Each row of the table is one of 9 point defects in crystals that contain lithium. The columns hold maximum atomic spin moment and substitution energy, and these were computed in the unnamed code with PBEsol.

| crystal | crystal structure | defect | max. spin moment of an atom (μB) | substitution energy (eV) |
|---|---|---|---|---|
| NaLiNb2O6 | R3 | F-doped, cell of 40 atoms | 0.14 | -0.040 |
| LiLa2FeO6 | R-3 | Sc-doped, cell of 40 atoms | 2.21 | 1.327 |
| LiCo2O4 | Imma | Na-doped, cell of 28 atoms | 2.32 | 1.427 |
| BaLiP | P-62m | Ge-doped, cell of 27 atoms | 0.20 | 1.817 |
| NaLiCr2F8 | Immm | Pb-doped, cell of 36 atoms | 2.32 | 2.181 |
| LiCl | rock salt | Mg-doped, cell of 54 atoms | 0.29 | 3.116 |
| Li3N | P6/mmm | C-doped, cell of 32 atoms | 0.40 | 3.979 |
| LiTaO3 | R3c | Cd-doped, cell of 40 atoms | 0.14 | 4.004 |
| LiNbO3 | R-3 | P-doped, cell of 40 atoms | 0.38 | 6.580 |

The substitution energy does not follow the maximum atomic spin moment in any obvious way. Neither one rises or falls with the other across the table. For the substitution energy, the two ends of the range are P-doped LiNbO3 and F-doped NaLiNb2O6. P-doped LiNbO3 sits at the top with 6.580 eV, and F-doped NaLiNb2O6 sits at the bottom with -0.040 eV. The defects are neutral. Their energies are for atoms exchanged with the pure elements.